A table of elastic constant C12, elastic constant C44 and maximum zone-centre phonon frequency without LO shift for crystals that contain chromium

What this table holds is the elastic constant C12, elastic constant C44 and maximum zone-centre phonon frequency without LO shift of 7 crystals that contain chromium. None of it is measured: every value comes from LDA calculations run in CP2K.

\begin{tabular}{lrrr}
\hline
crystal & C12 (GPa) & C44 (GPa) & max. phonon at Γ, no LO shift (cm⁻¹) \\
\hline
Cr3Ge2 (P-6m2) & 184.91 & 58.76 & 398 \\
Cr3InN (Pm-3m) & 150.22 & 111.58 & 608 \\
Cr3AlN (Pm-3m) & 146.69 & 91.75 & 701 \\
CrMoS4 (P-6m2) & 60.87 & 21.69 & 514 \\
CrMoSe4 (P-6m2) & 47.82 & 17.29 & 404 \\
CrAgTeSe (R3m) & 43.96 & 20.29 & 260 \\
Cr3GaP (Pm-3m) & 9.07 & 16.09 & 656 \\
\hline
\end{tabular}

If you run down the column, Cr3Ge2 has the highest elastic constant C12 at 184.91 GPa, and Cr3GaP has the lowest at 9.07 GPa. The elastic constant C12 and the elastic constant C44 go the same way on the whole, in that the higher the one, the higher the other, as a rule rather than without fail. An exception is Cr3Ge2: its elastic constant C12 is higher than that of Cr3InN (184.91 GPa against 150.22 GPa), yet its elastic constant C44 is lower (58.76 GPa against 111.58 GPa).